Calculations with PBE in VASP 6.6.1 provided the band gap, effective electron mass and volume per atom of 16 crystals that contain indium, which are presented in the following table.

| crystal | structure | band gap (eV) | electron mass (mₑ) | volume per atom (Å³) |
|---|---|---|---|---|
| InBN2 | Cm | 0.79 | 0.18 | 10.39 |
| YSc2AlIn2N6 | C2 | 1.62 | 0.50 | 12.14 |
| AlInAg2O4 | P-1 | 0.80 | 0.35 | 13.25 |
| Sc2GaInCd2O8 | C2/m | 1.81 | 0.25 | 13.34 |
| AlIn3N4 | P-43m | 0.41 | 0.06 | 14.53 |
| GaInBi2O6 | P-6m2 | 1.37 | 0.41 | 14.88 |
| AlInO3 | Cc | 2.25 | 0.39 | 15.47 |
| Mg2Al3InS8 | R-3m | 1.81 | 0.35 | 20.09 |
| AlGa2In3P6 | P31m | 0.85 | 0.11 | 23.57 |
| Ga3In2AsP4 | Imm2 | 0.64 | 0.05 | 23.58 |
| Al3InAs4 | P-43m | 1.15 | 0.09 | 24.89 |
| AlIn5P6 | Cm | 0.81 | 0.07 | 25.38 |
| AlIn4AsP4 | Imm2 | 0.56 | 0.06 | 25.76 |
| AlIn3As2P2 | P1 | 0.49 | 0.04 | 26.35 |
| CsInCl2 | Cmcm | 1.97 | 0.88 | 37.89 |
| CsInTeSe | Fmmm | 1.46 | 0.41 | 38.74 |

The largest effective electron mass in the table belongs to CsInCl2, with 0.88 mₑ. At the other end of the range lies AlIn3As2P2, with 0.04 mₑ. In the majority of cases, the crystals of larger band gap are also those of larger effective electron mass.

Sc2GaInCd2O8 and GaInBi2O6 go against this tendency. Sc2GaInCd2O8 has the larger band gap of the two (1.81 eV against 1.37 eV). Yet its effective electron mass is smaller: 0.25 mₑ against 0.41 mₑ. The 5 crystals that contain phosphorus have a mean effective electron mass of 0.07 mₑ, compared with 0.35 mₑ for the remaining ones. With PBE, volumes are usually somewhat larger than measured, which makes the densities slightly too low.